Crystals that contain titanium: formation energies

This table collects 18 crystals that contain titanium together with their formation energies. The values come from calculations with PBE, run in GPAW. The mean atomic mass only depends on which atoms are in the formula, so it is not part of the calculated results.

| crystal | structure | formation energy (eV/atom) | mean atomic mass (u) |
|---|---|---|---|
| Zr2HfTiSe8 | P-4m2 | -0.9822 | 87 |
| TiFe | CsCl type | -0.4215 | 52 |
| BaSrTiVO6 | Pmmm | -2.8603 | 42 |
| HfTi2NbN4 | P2/m | -1.5083 | 53 |
| Zr3Ti3V2C4N4 | P2/m | -1.1641 | 39 |
| Ti2GaFe3 | P6_3/mmc | -0.3715 | 55 |
| ZrTiO4 | Pc | -3.2165 | 34 |
| TiPdSi2 | Pmc2_1 | -0.4780 | 53 |
| Ti4Ta3VC8 | C2/m | -0.7805 | 55 |
| MgTi2CoO6 | R3 | -2.4962 | 27 |
| TiCoNiSi3 | R3m | -0.5151 | 42 |
| Ba2Ti2N3F3 | Cm | -2.0769 | 47 |
| Ti4Ni4Si3Ge | Pm | -0.8036 | 49 |
| TiSiSnC | Pmm2 | 0.4189 | 52 |
| HfTiV2O8 | Pm | -2.7028 | 38 |
| Sr2TiIrO6 | P4/mbm | -2.3649 | 51 |
| BaCaTi2O6 | Imm2 | -3.0555 | 37 |
| TiRuSi | Pnma | -0.7928 | 59 |

Crystals with a higher formation energy mostly have a higher mean atomic mass as well. The trend is not followed by TiSiSnC and Zr2HfTiSe8. The formation energy of TiSiSnC is higher (0.4189 eV/atom, against -0.9822 eV/atom for Zr2HfTiSe8), while the mean atomic mass of TiSiSnC, at 52 u, is lower than the 87 u of Zr2HfTiSe8. Averaged over the 6 crystals that contain oxygen, the formation energy is -2.7827 eV/atom. Over all the others, it is -0.7896 eV/atom.